Calculations with SCAN in VASP gave the volume per atom, density and density of states near the Fermi level of 8 crystals of space group Pm-3n, which are listed here. No calculation is involved in the mean atomic mass, which is determined by the formula.

| crystal | volume per atom (Å³) | density (g/cm³) | mean atomic mass (u) | DOS within 0.2 eV of the Fermi level (states/eV per atom) |
|---|---|---|---|---|
| Ta3Sb | 17.99 | 15.333 | 166 | 0.322 |
| Cr3Si | 11.07 | 6.901 | 46 | 0.636 |
| Nb3Ga | 17.03 | 8.493 | 87 | 1.383 |
| Mo3Ge | 14.93 | 10.021 | 90 | 0.487 |
| Ta3Au | 17.17 | 17.884 | 185 | 1.341 |
| Ti3Au | 16.09 | 8.789 | 85 | 0.866 |
| Nb3Ir | 16.77 | 11.658 | 118 | 0.556 |
| GaMo3 | 14.99 | 9.901 | 89 | 0.438 |

Crystals with a higher mean atomic mass tend to have a larger volume per atom. The tendency does not hold for Mo3Ge and Nb3Ga. The mean atomic mass of Mo3Ge is higher, 90 u against 87 u, but its volume per atom, 14.93 Å³, is smaller than that of Nb3Ga, 17.03 Å³.